### Crystals of three elements: densities of states near the Fermi level

The table lists densities of states near the Fermi level for 7 crystals of three elements, calculated with PBEsol in CP2K 2026.2. The mean atomic mass is given by the formula rather than calculated.

| crystal | structure | mean atomic mass (u) | DOS within 0.2 eV of the Fermi level (states/eV per atom) |
|---|---|---|---|
| ZnSnSe2 | R-3m | 85.51 | 0.159 |
| ZnCuO2 | Pmma | 40.23 | 0.364 |
| VW2Si6 | Immm | 65.24 | 0.297 |
| ZrTi2N3 | Immm | 38.16 | 0.401 |
| NbCrC | P4/nmm | 52.30 | 0.541 |
| AlAuSe2 | P-3m1 | 95.47 | 0.337 |
| TiVSi4 | Amm2 | 35.19 | 0.506 |

The highest density of states near the Fermi level belongs to NbCrC, at 0.541 states/eV per atom, and the lowest density of states near the Fermi level to ZnSnSe2, at 0.159 states/eV per atom. On the whole, the density of states near the Fermi level is lower for crystals whose mean atomic mass is higher. Not every pair fits. Although the mean atomic mass of NbCrC is higher than that of ZrTi2N3 (52.30 u, 38.16 u), its density of states near the Fermi level, 0.541 states/eV per atom, is higher than the 0.401 states/eV per atom of ZrTi2N3.